The table lists the maximum gap near the Fermi level and change in volume per atom of 14 point defects in crystals that contain nitrogen, calculated with PBEsol in the unnamed code.

```
crystal     crystal structure                      defect  max. gap near the Fermi level (eV)  change in volume (%)
Si2Ge3SnN8                 Pm   B-doped, cell of 28 atoms                               2.261                 -3.80
YN                   P6_3/mmc   O-doped, cell of 48 atoms                               0.695                 -0.32
GaN               zinc blende  Ni-doped, cell of 32 atoms                               0.612                 -0.31
Hf3Ge3N8                 Imm2   O-doped, cell of 28 atoms                               0.696                 -0.25
ScAlN2                   C2/m   C-doped, cell of 48 atoms                               0.550                  0.51
Si3N4                   Fd-3m                     3.12% C                               2.481                  0.60
Sc6InN7                  C2/m   C-doped, cell of 28 atoms                               0.251                  0.79
Al2GaInN4               P-42m   C-doped, cell of 32 atoms                               1.171                  0.86
SiGe5N8                   I-4   O-doped, cell of 28 atoms                               1.464                  1.48
YAl4N5                   C2/m  Cd-doped, cell of 60 atoms                               1.827                  1.57
AlBN2                    P3m1                    8.33% Si                               3.873                  1.85
Li3N                   P6/mmm   C-doped, cell of 32 atoms                               0.505                  2.59
KMgScN2                 P-4m2  In-doped, cell of 40 atoms                               1.306                  2.71
SiN2                     Pa-3  Nb-doped, cell of 48 atoms                               1.859                  2.92
```

The change in volume per atom and the maximum gap near the Fermi level did not show any consistent trend with respect to each other in this set. Averaged over the 3 crystals that contain scandium, the maximum gap near the Fermi level was 0.702 eV, whereas the average over the rest was 1.586 eV.